We calculated mean nearest-neighbour distance, lattice parameter c and density for 7 crystals of space group R-3m that contain tellurium. The method was r2SCAN+SOC, and the program was the unnamed code.

| crystal | mean nearest-neighbour distance (Å) | c (Å) | density (g/cm³) |
|---|---|---|---|
| Sn2TeS3 | 2.6479 | 17.991 | 4.84 |
| LiInTe2 | 3.0059 | 21.229 | 5.69 |
| CuSbTe2 | 2.8899 | 20.440 | 7.12 |
| SnPbTe2 | 3.2040 | 22.376 | 7.21 |
| InCuTe2 | 2.8683 | 20.241 | 7.23 |
| AgInTe2 | 3.0012 | 20.833 | 7.28 |
| InAuTe2 | 2.9557 | 20.600 | 8.84 |

Of all entries, SnPbTe2 has the largest lattice parameter c (22.376 Å). Sn2TeS3 has the smallest (17.991 Å). Ranking by the mean nearest-neighbour distance reproduces the ranking by the lattice parameter c exactly.